The data set covers 16 sheets that contain sulfur. For each of them the table gives the electron affinity and ionisation energy, calculated with PBE in GPAW 26.7.0.

| crystal | electron affinity (eV) | ionisation energy (eV) |
|---|---|---|
| Y2Ge2S5 | 5.629 | 6.704 |
| Hf4PtTeSeS8 | 5.102 | 5.368 |
| In2S3 | 5.763 | 6.875 |
| Bi2TeSeS | 4.950 | 5.946 |
| Mo3Se4S2 | 3.989 | 5.488 |
| Bi4Se3S3 | 5.237 | 6.150 |
| Pb4S3O | 2.981 | 3.870 |
| MnNiP2S6 | 5.091 | 5.270 |
| Bi2Sb2Te3SeS2 | 4.744 | 5.377 |
| Sn3TeSe3S2 | 5.290 | 5.399 |
| SiGeSn2S8 | 5.690 | 6.468 |
| Zr4SeS7 | 5.294 | 6.303 |
| CaBiS2F | 4.241 | 5.111 |
| Sb4Se3S3 | 5.076 | 5.571 |
| BaCaBi2S4F2 | 4.437 | 5.308 |
| TiSeS | 5.738 | 6.060 |

Crystals with a higher ionisation energy mostly have a larger electron affinity as well. This does not hold for Mo3Se4S2 and MnNiP2S6: Mo3Se4S2 has the higher ionisation energy of the two, 5.488 eV against 5.270 eV, and still the smaller electron affinity, 3.989 eV against 5.091 eV. The electron affinity is largest for In2S3, at 5.763 eV, and smallest for Pb4S3O, at 2.981 eV.